**Calculated formation energy, phonon-limited resistivity at 300 K and c-axis product of resistivity and mean free path of crystals of space group P6_3/mmc**

This table gives formation energy, phonon-limited resistivity at 300 K and c-axis product of resistivity and mean free path for 8 crystals of space group P6_3/mmc, all values calculated with r2SCAN in the unnamed code.

| crystal | formation energy (eV/atom) | resistivity from phonons at 300 K (μΩ cm) | c-axis product of resistivity and mean free path (×10⁻¹⁶ Ω m²) |
|---|---|---|---|
| SrPtAs | −1.161 | 50.6 | 94.7 |
| SrPdAs | −1.090 | 34.8 | 75.8 |
| LaZnSi | −0.727 | 54.6 | 22.0 |
| ReB2 | −0.459 | 6.1 | 6.3 |
| Ti2Al | −0.353 | 56.2 | 9.8 |
| RuB2 | −0.296 | 35.0 | 7.5 |
| OsB2 | −0.219 | 47.8 | 10.9 |
| Ti2In | −0.191 | 78.5 | 6.9 |

ReB2 has the smallest c-axis product of resistivity and mean free path (6.3 ×10⁻¹⁶ Ω m²), and SrPtAs the largest (94.7 ×10⁻¹⁶ Ω m²). C-axis product of resistivity and mean free path and formation energy tend to move in opposite directions, a larger c-axis product of resistivity and mean free path mostly going with a lower formation energy. OsB2 departs from this: its c-axis product of resistivity and mean free path is larger than that of ReB2 (10.9 ×10⁻¹⁶ Ω m² against 6.3 ×10⁻¹⁶ Ω m²), yet its formation energy is higher (−0.219 eV/atom against −0.459 eV/atom). Crystals that contain boron, 3 in number, average a c-axis product of resistivity and mean free path of 8.2 ×10⁻¹⁶ Ω m², the others 41.8 ×10⁻¹⁶ Ω m².